Films with (010) faces: minimum direct gap, ionisation energy and electron affinity

Each row gives the minimum direct gap, ionisation energy and electron affinity of one of 6 films with (010) faces, as calculated with PBE in CP2K 2026.2. Relaxation of the structures was done first, with PBEsol.

```
crystal,crystal structure,film,minimum direct gap (eV),ionisation energy (eV),electron affinity (eV)
CaH2(010),Pnma,3.5 Å,3.52,5.13,1.8
TaAlO4(010),C2/c,5.0 Å,3.41,6.80,3.7
BaSr4O5(010),Immm,5.2 Å,2.19,3.26,1.1
HfSnO4(010),Cmmm,13.7 Å,1.76,7.39,5.7
Ge3Te2S(010),Cm,8.1 Å,0.83,4.74,3.9
CuAgS(010),Cmcm,13.5 Å,0.70,4.83,4.5
```

Minimum direct gap ranges from 0.70 eV for CuAgS(010) to 3.52 eV for CaH2(010). As a rule, a larger minimum direct gap goes with a smaller electron affinity, though not in every case. The tendency fails for CaH2(010) and BaSr4O5(010). Although CaH2(010) has the larger minimum direct gap (3.52 eV against 2.19 eV), its electron affinity is larger (1.8 eV against 1.1 eV).